Calculations with HSE06@PBE, carried out in GPAW 26.7.0, provide the electron affinity, minimum direct gap and ionisation energy of the 6 films with (100) faces that contain fluorine listed below. The crystal structures used here had previously been relaxed with r2SCAN.

```
crystal       crystal structure   film  electron affinity (eV)  minimum direct gap (eV)  ionisation energy (eV)
YOF(100)                 P4/nmm  9.5 Å                     1.0                      5.6                     6.1
CaZnBiF(100)             P4/nmm  8.4 Å                     2.4                      0.6                     2.9
BaSrF4(100)              P4/nmm  6.3 Å                     0.8                      7.1                     7.9
BaCdSbF(100)             P4/nmm  4.6 Å                     2.7                      1.2                     3.8
NaBF4(100)                 Cmcm  6.8 Å                     1.1                     10.2                    11.2
SrAgSF(100)              P4/nmm  8.1 Å                     2.7                      1.9                     4.6
```

The ranking by minimum direct gap and the ranking by ionisation energy coincide for every crystal in the table. Of the crystals in the table, NaBF4(100) has the highest ionisation energy, at 11.2 eV, and CaZnBiF(100) has the lowest, at 2.9 eV.